**Calculated mean nearest-neighbour distance and minimum direct gap of single layers that contain sulfur**

The table lists the mean nearest-neighbour distance and minimum direct gap of 11 single layers that contain sulfur, calculated with PBE in GPAW 26.7.0.

```
crystal	mean nearest-neighbour distance (Å)	minimum direct gap (eV)
GeSb2Te2S2	2.824	0.34
Ge2SeS3	2.451	0.34
HfSn3SeS7	2.578	0.71
Sb4Te3Se2S	2.899	0.94
Ga4Te2SeS	2.515	1.06
ZrHfTiS6	2.481	1.12
Sn3SeS5	2.607	1.16
Sb2SeS2	2.503	1.86
Ga6Se5S	2.455	1.97
Al3Se2S	2.401	2.02
Y2S3	2.683	2.92
```

Of the crystals in the table, Sb4Te3Se2S has the largest mean nearest-neighbour distance (2.899 Å) and Al3Se2S has the smallest mean nearest-neighbour distance (2.401 Å). In this table, the minimum direct gap and the mean nearest-neighbour distance show no clear relation to each other.